**Calculated outward shift of the neighbours and maximum shift of a host atom for arsenic vacancies**

Here you will find 12 arsenic vacancies together with their outward shift of the neighbours and maximum shift of a host atom. Every value comes from a PBEsol calculation run in VASP 6.6.1.

<table>
<tr><th>crystal</th><th>crystal structure</th><th>defect</th><th>mean outward shift of neighbours (Å)</th><th>max. shift of a host atom (Å)</th></tr>
<tr><td>AlGaIn2As4</td><td>R3m</td><td>As vacancy (next to 1 Ga and 3 In), cell of 31 atoms</td><td>−0.171</td><td>0.329</td></tr>
<tr><td>Al2AsP</td><td>P-4m2</td><td>As vacancy (site 2 of 2), cell of 23 atoms</td><td>−0.176</td><td>0.894</td></tr>
<tr><td>As2S3</td><td>–</td><td>As vacancy (site 3 of 4), sheet, cell of 19 atoms</td><td>−0.584</td><td>1.840</td></tr>
<tr><td>Al4Ga2As5P</td><td>P3m1</td><td>As vacancy (site 2 of 5), cell of 35 atoms</td><td>−0.314</td><td>0.420</td></tr>
<tr><td>In3SbAsP</td><td>P3m1</td><td>As vacancy, cell of 23 atoms</td><td>−0.381</td><td>1.319</td></tr>
<tr><td>GaIn5As2P4</td><td>Cm</td><td>As vacancy (next to 4 In), cell of 23 atoms</td><td>−0.191</td><td>0.502</td></tr>
<tr><td>Al8As5P3</td><td>Pm</td><td>As vacancy (site 2 of 5), cell of 31 atoms</td><td>−0.198</td><td>0.420</td></tr>
<tr><td>BAs</td><td>wurtzite</td><td>As vacancy, cell of 35 atoms</td><td>0.101</td><td>0.112</td></tr>
<tr><td>GaIn2As2P</td><td>Imm2</td><td>As vacancy (next to 2 Ga and 2 In), cell of 29 atoms</td><td>−0.151</td><td>0.602</td></tr>
<tr><td>Mg3As2</td><td>P4_2/nmc</td><td>As vacancy (site 2 of 3), cell of 39 atoms</td><td>−0.105</td><td>0.370</td></tr>
<tr><td>ZrHfAs4</td><td>Pmn2_1</td><td>As vacancy (next to 2 As, 2 Hf and 3 Zr), cell of 23 atoms</td><td>0.012</td><td>0.111</td></tr>
<tr><td>Al3InAs3P</td><td>Amm2</td><td>As vacancy (next to 3 Al and 1 In), cell of 31 atoms</td><td>−0.228</td><td>0.826</td></tr>
</table>

The outward shift of the neighbours spans from −0.584 Å for the As vacancy in As2S3 up to 0.101 Å for the As vacancy in BAs. Crystals with a larger outward shift of the neighbours tend to have a smaller maximum shift of a host atom, though not in every case. One exception is the As vacancy in Al2AsP. Its outward shift of the neighbours is larger than that of the As vacancy in Al4Ga2As5P (−0.176 Å against −0.314 Å), yet its maximum shift of a host atom is larger (0.894 Å against 0.420 Å).